Listed here are 7 crystals of space group P1 that contain sulfur with their lattice parameter a, lattice parameter b and bulk modulus, calculated at the Stillinger-Weber level using LAMMPS.

```
crystal          a (Å)   b (Å)  bulk modulus (GPa)
Cd10Hg2Te10SeS  8.6388  9.0116                44.7
Zn4Cd8Te4Se3S5  8.1110  8.4110                59.6
Zn3Cd3Te4SeS    7.4540  8.6106                57.5
Hg4TeSeS2       7.4252  8.5673                56.2
Cd4TeSeS2       7.3875  7.4086                53.6
Zn4TeSeS2       6.9441  8.0300                85.1
Zn2Cd4Te5S      6.2398  7.6231                51.1
```

Cd10Hg2Te10SeS has the largest lattice parameter a in the table, at 8.6388 Å, while Zn2Cd4Te5S has the smallest, at 6.2398 Å. Where one crystal has a larger lattice parameter a than another, its lattice parameter b is in most cases larger too. The tendency does not hold for Zn4Cd8Te4Se3S5 and Zn3Cd3Te4SeS. The lattice parameter a is 8.1110 Å for Zn4Cd8Te4Se3S5 and 7.4540 Å for Zn3Cd3Te4SeS, so it is larger for Zn4Cd8Te4Se3S5, whereas the lattice parameter b of Zn4Cd8Te4Se3S5 (8.4110 Å) is smaller than that of Zn3Cd3Te4SeS (8.6106 Å). The series Zn4TeSeS2 6.9441 Å, Cd4TeSeS2 7.3875 Å, Hg4TeSeS2 7.4252 Å differs in one element only, taken from successive rows of one group. Along it, the lattice parameter a rises each time. Whether each of these crystals can actually be made is not shown by such calculations. Some are known only on paper.